Lanthanum-doped crystals: calculated distance to the site's neighbours and change in volume per atom

For 11 lanthanum-doped crystals, the distance to the site's neighbours and change in volume per atom were calculated with r2SCAN+D3(BJ), using the unnamed code. The results are given in the following table.

| crystal | crystal structure | defect | mean distance to neighbours (Å) | change in volume (%) |
|---|---|---|---|---|
| Y | fcc | La-doped, cell of 27 atoms | 3.60 | 0.5 |
| Th3Y | Cu3Au type | La-doped, cell of 32 atoms | 3.59 | 0.3 |
| ThBaBr6 | Pmma | La-doped, cell of 32 atoms | 3.16 | 0.7 |
| HfSe2 | CdI2 type | La-doped, cell of 27 atoms | 2.92 | 2.5 |
| BaSrHfTiO6 | F-43m | La-doped, cell of 40 atoms | 2.77 | -0.5 |
| Hf2TaSnS8 | P3m1 | La-doped, cell of 48 atoms | 2.74 | 1.6 |
| WS2 | P6_3/mmc | La-doped, cell of 24 atoms | 2.67 | 6.6 |
| SrO2 | Cmcm | La-doped, cell of 36 atoms | 2.48 | 0.6 |
| YCuO2 | R-3m | La-doped, cell of 28 atoms | 2.41 | 2.5 |
| ScNbO4 | P2/c | La-doped, cell of 24 atoms | 2.38 | 4.1 |
| MgZn2O3 | Pmm2 | La-doped, cell of 48 atoms | 2.26 | 3.2 |

A tendency was apparent for the distance to the site's neighbours to be smaller in crystals whose change in volume per atom was larger. An exception to this tendency was La-doped HfSe2: its change in volume per atom was larger than that of La-doped SrO2 (2.5 % against 0.6 %), yet its distance to the site's neighbours was larger (2.92 Å against 2.48 Å). The 5 crystals that contain oxygen had a mean distance to the site's neighbours of 2.46 Å, against 3.11 Å for the others. The distance to the site's neighbours was largest for La-doped Y, at 3.60 Å, and smallest for La-doped MgZn2O3, at 2.26 Å.